For 15 crystals with the Heusler structure, the lattice parameter a, elastic constant C12, linear thermal expansion coefficient at 300 K and minimum optical phonon frequency were calculated with PBEsol using VASP 6.6.1. The results are collected in the following table.

| crystal | a (Å) | C12 (GPa) | linear thermal expansion at 300 K (×10⁻⁶/K) | min. optical phonon at Γ (cm⁻¹) |
|---|---|---|---|---|
| LiCu2Si | 5.6871 | 100 | 17.54 | 139.31 |
| TiAlAu2 | 6.3742 | 153 | 13.58 | 82.36 |
| ZrAlCu2 | 6.1752 | 118 | 11.10 | 134.69 |
| LiAl2Pd | 6.0477 | 95 | 13.31 | 198.81 |
| ScPd2Sn | 6.4956 | 134 | 15.09 | 79.38 |
| VGaFe2 | 5.6445 | 166 | 8.15 | 217.21 |
| TaAlNi2 | 5.9198 | 188 | 9.93 | 127.54 |
| LiIn2Pd | 6.5125 | 74 | 19.38 | 124.10 |
| MgInNi2 | 6.0992 | 112 | 14.57 | 138.98 |
| ZrNi2Sn | 6.2290 | 145 | 13.75 | 105.86 |
| LiAlAu2 | 6.2023 | 103 | 17.60 | 83.80 |
| LiCu2Ge | 5.8101 | 94 | 20.73 | 127.46 |
| Al2NiRu | 5.8407 | 156 | 9.06 | 209.04 |
| Al2NiCu | 5.8082 | 135 | 13.78 | 142.61 |
| ZrInAu2 | 6.7171 | 137 | 12.52 | 85.69 |

The elastic constant C12 and the linear thermal expansion coefficient at 300 K tend to move in opposite directions: where the elastic constant C12 is higher, the linear thermal expansion coefficient at 300 K is mostly smaller. Comparing ScPd2Sn with LiAl2Pd gives a counterexample. The elastic constant C12 is higher for ScPd2Sn (134 GPa against 95 GPa), while the linear thermal expansion coefficient at 300 K is larger (15.09 ×10⁻⁶/K against 13.31 ×10⁻⁶/K). For the 5 entries that contain lithium, the linear thermal expansion coefficient at 300 K averages 17.71 ×10⁻⁶/K. The remaining entries average 12.15 ×10⁻⁶/K. The linear thermal expansion coefficient at 300 K ranges from 8.15 ×10⁻⁶/K for VGaFe2 to 20.73 ×10⁻⁶/K for LiCu2Ge.